Survey of volume per atom, maximum zone-centre phonon frequency without LO shift and minimum optical phonon frequency across crystals of space group Imm2

Listed below are the volume per atom, maximum zone-centre phonon frequency without LO shift and minimum optical phonon frequency of 7 crystals of space group Imm2, as obtained from calculations at the SevenNet-l3i5 level with SevenNet. The mean atomic mass given in the table is not a calculated quantity. It follows directly from the chemical formula.

| crystal | volume per atom (Å³) | max. phonon at Γ, no LO shift (cm⁻¹) | min. optical phonon at Γ (cm⁻¹) | mean atomic mass (u) |
|---|---|---|---|---|
| ScNbFe2Mo2 | 15.6 | 317.40 | 73.0 | 73.58 |
| TiTaSiC3 | 10.2 | 683.61 | -46.5 | 48.82 |
| TiCoRuSi6 | 14.6 | 424.68 | 127.8 | 41.82 |
| Ga3Bi2P | 28.5 | 307.65 | 41.5 | 109.68 |
| Nb2AsP | 17.1 | 331.52 | 138.3 | 72.93 |
| Mg7Te2Se2S3 | 27.0 | 341.67 | 36.8 | 48.53 |
| Zn2CuO3 | 12.2 | 471.99 | 77.2 | 40.38 |

Ga3Bi2P shows the largest volume per atom in the set, 28.5 Å³, while the smallest volume per atom, 10.2 Å³, is found for TiTaSiC3. For most pairs of crystals in the table, the one with the larger volume per atom has the lower maximum zone-centre phonon frequency without LO shift. An exception is Mg7Te2Se2S3. Its volume per atom (27.0 Å³) is larger than that of ScNbFe2Mo2 (15.6 Å³), yet its maximum zone-centre phonon frequency without LO shift, 341.67 cm⁻¹, is higher than the 317.40 cm⁻¹ of ScNbFe2Mo2.

Where a phonon frequency in the table is listed as negative, it stands for an imaginary frequency, and the structure is accordingly not stable in this form.